All values in the table were calculated with vdW-DF-cx using SIESTA. They cover the formation energy and mean nearest-neighbour distance of 19 crystals of space group P-6m2.

| crystal | formation energy (eV/atom) | mean nearest-neighbour distance (Å) |
|---|---|---|
| Mg7Sn | −0.0593 | 3.144 |
| LiMg7 | −0.0166 | 3.139 |
| Sc2AlBi3 | −0.3302 | 2.990 |
| Sc2AlSb3 | −0.5524 | 2.913 |
| MoSnSe4 | −0.3137 | 2.670 |
| Na2Hg2CS | 0.3380 | 2.648 |
| ZrTiGe2 | −0.6435 | 2.645 |
| Sc2AlP3 | −1.0452 | 2.618 |
| TaMoSe4 | −0.7583 | 2.579 |
| WSnS4 | −0.6406 | 2.519 |
| Nb3MoS8 | −1.2318 | 2.462 |
| HfW3S8 | −1.1097 | 2.450 |
| ReW3S8 | −0.8793 | 2.415 |
| MnZnO2 | −1.5148 | 2.057 |
| MgCuO2 | −1.7145 | 2.024 |
| ZnSnN2 | 0.5980 | 2.013 |
| ZnGeN2 | 0.5078 | 1.892 |
| InBN2 | 0.9766 | 1.881 |
| ZnSiN2 | 0.1623 | 1.824 |

Mg7Sn has the largest mean nearest-neighbour distance in the table (3.144 Å), and ZnSiN2 has the smallest mean nearest-neighbour distance (1.824 Å). Mean nearest-neighbour distance and formation energy show no consistent trend with respect to each other here. ZnSiN2 1.824 Å, ZnGeN2 1.892 Å, ZnSnN2 2.013 Å: with one element moving down its group, the mean nearest-neighbour distance grows at every step. For MgCuO2 and ZnSnN2 the mean nearest-neighbour distance nearly matches (2.024 Å, 2.013 Å), while the formation energy clearly does not (−1.7145 eV/atom, 0.5980 eV/atom).